Notes on crystals of space group P3m1: volume per atom, density, band gap and formation energy

The table lists 8 crystals of space group P3m1 with their volume per atom, density, band gap and formation energy. All values were calculated with revPBE+D3(BJ) in GPAW.

```
crystal	volume per atom (Å³)	density (g/cm³)	band gap (eV)	formation energy (eV/atom)
Al3InN4	11.61	4.5	1.4	-0.9316
Ga4SeS3	21.91	4.3	1.4	-0.7045
Al4SeS3	21.54	2.7	1.2	-0.8374
In4SeS3	26.39	5.0	0.8	-0.5893
Ga2PN	15.90	4.8	0.0	-0.1604
InB3N4	7.83	5.4	0.0	-0.2831
Ga2AsN	16.93	5.6	0.0	-0.0364
Ga2SbN	18.97	6.0	0.0	0.2018
```

On the whole, the band gap is smaller where the formation energy is higher. This is a tendency, not a law. Compare Ga4SeS3 and Al4SeS3. The formation energy of Ga4SeS3 is higher, at -0.7045 eV/atom against -0.8374 eV/atom. Yet its band gap is larger: 1.4 eV against 1.2 eV.